# Crystals of space group P4/mmm that contain oxygen and their mean nearest-neighbour distance and density

For 11 crystals of space group P4/mmm that contain oxygen, mean nearest-neighbour distance and density were calculated with SIESTA at the optB88-vdW level, and the results are collected below. As for the mean atomic mass, it is given by the formula rather than computed.

```
crystal    mean atomic mass (u)  mean nearest-neighbour distance (Å)  density (g/cm³)
Rb2Zr2O5                   48.2                                2.253            4.725
MgZnO2                     30.4                                2.143            5.119
Rb2Sn2O5                   54.3                                2.262            5.263
Sr2TiSnO6                  43.8                                2.143            5.566
BaSrZr2O6                  50.3                                2.271            5.653
Sr2TiRuO6                  42.0                                2.118            5.713
ReTcO6                     47.4                                1.879            5.862
Sr2TiBiO6                  52.8                                2.186            6.070
Sr2TiTaO6                  50.0                                2.163            6.499
Ba2TiPbO6                  62.6                                2.206            7.053
ZnCdO2                     52.4                                2.270            7.356
```

Ranked by mean nearest-neighbour distance, BaSrZr2O6 stands at the top with 2.271 Å and ReTcO6 at the bottom with 1.879 Å. Where the mean atomic mass is higher, the mean nearest-neighbour distance is usually larger too. For Ba2TiPbO6 and BaSrZr2O6, things go the other way: Ba2TiPbO6 leads in mean atomic mass with 62.6 u against 50.3 u, but its mean nearest-neighbour distance is smaller, at 2.206 Å compared with 2.271 Å. Another exception concerns ReTcO6 and MgZnO2. With 47.4 u against 30.4 u, ReTcO6 has the higher mean atomic mass of the two, but its mean nearest-neighbour distance (1.879 Å) is smaller than that of MgZnO2 (2.143 Å).